**Crystals that contain tin: bulk modulus and density**

Here we compare 13 crystals that contain tin. For each one the table gives the bulk modulus and density. The values come from r2SCAN calculations in VASP 6.6.1. Not every crystal here is known to be makeable. These calculations do not settle that, and some crystals exist only on paper.

\begin{tabular}{lrr}
\hline
crystal & bulk modulus (GPa) & density (g/cm³) \\
\hline
Sn4Te3S (Pm-3m) & 46 & 6.05 \\
SnO2 (P4\_2/mnm) & 215 & 6.87 \\
HfSiGeSnO8 (Pmmm) & 243 & 6.88 \\
SnAs (rock salt) & 73 & 6.79 \\
AuSn (R-3m) & 78 & 11.49 \\
Ca3SnSe4 (Pm-3m) & 53 & 4.34 \\
Be2SiSnSbAs3 (P1) & 70 & 4.83 \\
Sn3PbSe2S2 (P4/mmm) & 56 & 6.15 \\
SiGe4Sn3 (P-43m) & 60 & 5.24 \\
Rb2SnCl6 (Fm-3m) & 15 & 3.19 \\
Sn3PbSe3S (P4/mmm) & 55 & 6.37 \\
BaSnO3 (R-3) & 104 & 6.23 \\
MgHgSn2As4 (I-4) & 54 & 5.64 \\
\hline
\end{tabular}

HfSiGeSnO8 has the highest bulk modulus in the table, at 243 GPa. Rb2SnCl6 has the lowest, at 15 GPa. The density and the bulk modulus tend to rise together. A higher density usually goes with a higher bulk modulus. Be2SiSnSbAs3 has a density of 4.83 g/cm³ and a bulk modulus of 70 GPa. Sn4Te3S has a higher density, 6.05 g/cm³. Its bulk modulus, 46 GPa, is nonetheless lower. This pair goes against the trend. We see the same break with SnAs and BaSnO3. For SnAs, the density is 6.79 g/cm³ and the bulk modulus is 73 GPa. For BaSnO3, the density is 6.23 g/cm³ and the bulk modulus is 104 GPa. So SnAs has the higher density, yet its bulk modulus is lower. The density of HfSiGeSnO8 is 6.88 g/cm³. The density of SnAs is 6.79 g/cm³, nearly the same. Yet the bulk modulus is 243 GPa for HfSiGeSnO8 and 73 GPa for SnAs.